Calculations with PET-OMat-S in UPET give the mean nearest-neighbour distance, formation energy and density of the 11 crystals of three elements listed in the table below. The mean atomic mass in the table is not a result of the calculations. It follows directly from the formula.

```json
[
  {"crystal": "Cu2SnSb (P-6m2)", "mean nearest-neighbour distance (Å)": 2.631, "formation energy (eV/atom)": -0.003, "density (g/cm³)": 7.83, "mean atomic mass (u)": 91.89},
  {"crystal": "Fe2PdRu (P4/mmm)", "mean nearest-neighbour distance (Å)": 2.591, "formation energy (eV/atom)": 0.131, "density (g/cm³)": 9.68, "mean atomic mass (u)": 79.80},
  {"crystal": "NbV3Si4 (Pmmm)", "mean nearest-neighbour distance (Å)": 2.527, "formation energy (eV/atom)": -0.290, "density (g/cm³)": 5.40, "mean atomic mass (u)": 44.76},
  {"crystal": "Fe3Co5Pt8 (Amm2)", "mean nearest-neighbour distance (Å)": 2.637, "formation energy (eV/atom)": -0.147, "density (g/cm³)": 15.90, "mean atomic mass (u)": 126.43},
  {"crystal": "AlGaS3 (Imma)", "mean nearest-neighbour distance (Å)": 2.319, "formation energy (eV/atom)": -0.652, "density (g/cm³)": 3.46, "mean atomic mass (u)": 38.58},
  {"crystal": "Os6GeAs (R-3m)", "mean nearest-neighbour distance (Å)": 2.548, "formation energy (eV/atom)": 0.585, "density (g/cm³)": 17.80, "mean atomic mass (u)": 161.12},
  {"crystal": "YAl2Si2 (P-3m1)", "mean nearest-neighbour distance (Å)": 2.602, "formation energy (eV/atom)": -0.374, "density (g/cm³)": 3.28, "mean atomic mass (u)": 39.81},
  {"crystal": "ZnNiSb (half-Heusler)", "mean nearest-neighbour distance (Å)": 2.574, "formation energy (eV/atom)": -0.228, "density (g/cm³)": 7.77, "mean atomic mass (u)": 81.94},
  {"crystal": "Al3Sb2P (P3m1)", "mean nearest-neighbour distance (Å)": 2.547, "formation energy (eV/atom)": -0.234, "density (g/cm³)": 3.66, "mean atomic mass (u)": 59.24},
  {"crystal": "KCu2Se2 (I4/mmm)", "mean nearest-neighbour distance (Å)": 2.668, "formation energy (eV/atom)": -0.536, "density (g/cm³)": 4.93, "mean atomic mass (u)": 64.83},
  {"crystal": "TaZnN2 (P-6m2)", "mean nearest-neighbour distance (Å)": 2.191, "formation energy (eV/atom)": -0.488, "density (g/cm³)": 10.60, "mean atomic mass (u)": 68.59}
]
```

The highest density in the table belongs to Os6GeAs (17.80 g/cm³), the lowest to YAl2Si2 (3.28 g/cm³). The mean atomic mass tends to follow the density. Crystals whose density is higher mostly show a higher mean atomic mass, though not in every case. One departure from the rule is found in TaZnN2, whose density of 10.60 g/cm³ is higher than the 7.83 g/cm³ of Cu2SnSb, while its mean atomic mass of 68.59 u is lower than the 91.89 u of Cu2SnSb. One might expect Cu2SnSb, with its heavier atoms, to be the denser crystal. It is the less dense one because its volume per atom is 19.484 Å³, against 10.748 Å³ for TaZnN2, and density is mean atomic mass divided by this volume. The 3 crystals that contain aluminium have a mean density of 3.47 g/cm³, the others one of 9.99 g/cm³.